Computed values for niobium-doped crystals: change in volume per atom and distance to the site's neighbours

This table gives 14 niobium-doped crystals and their change in volume per atom and distance to the site's neighbours. All values come from PBE calculations run in the unnamed code.

| crystal | crystal structure | defect | change in volume (%) | mean distance to neighbours (Å) |
|---|---|---|---|---|
| TaWMoN3 | R3 | Nb-doped, +0.75% biaxial strain in the (0001) plane, cell of 24 atoms | 0.1 | 2.2309 |
| TaNi3 | Pmmn | Nb-doped, cell of 32 atoms | 0.0 | 2.6089 |
| ReMoO6 | P4/nmm | Nb-doped, cell of 32 atoms | 6.4 | 2.0575 |
| Zr3TiO8 | I-42m | Nb-doped, cell of 48 atoms | -0.3 | 1.9795 |
| Ti2CN | P4/mmm | Nb-doped, cell of 32 atoms | 0.8 | 2.1803 |
| HfTiSi4 | C2/m | Nb-doped, cell of 36 atoms | -0.9 | 2.7287 |
| W | bcc | Nb-doped, cell of 32 atoms | 0.3 | 2.7735 |
| TaAlRu2 | P4/mmm | Nb-doped, cell of 32 atoms | 0.0 | 2.6987 |
| Zr3HfO8 | P-4m2 | Nb-doped, cell of 48 atoms | -0.3 | 2.0056 |
| HfN | rock salt | Nb-doped, cell of 54 atoms | -0.2 | 2.3074 |
| V2AlO4 | I4_1/amd | Nb-doped, cell of 28 atoms | 1.4 | 2.1447 |
| TiTa3C4 | Pmmm | Nb-doped, cell of 32 atoms | 0.0 | 2.2461 |
| HfSi | Pnma | Nb-doped, cell of 32 atoms | -0.7 | 2.7271 |
| HfTi7Si8 | Pm | Nb-doped, cell of 32 atoms | 0.2 | 2.6583 |

The distance to the site's neighbours of Nb-doped W is 2.7735 Å. This is the largest value in the table. The distance to the site's neighbours of Nb-doped Zr3TiO8 is the smallest, at 1.9795 Å. The distance to the site's neighbours does not follow the change in volume per atom in any clear way here.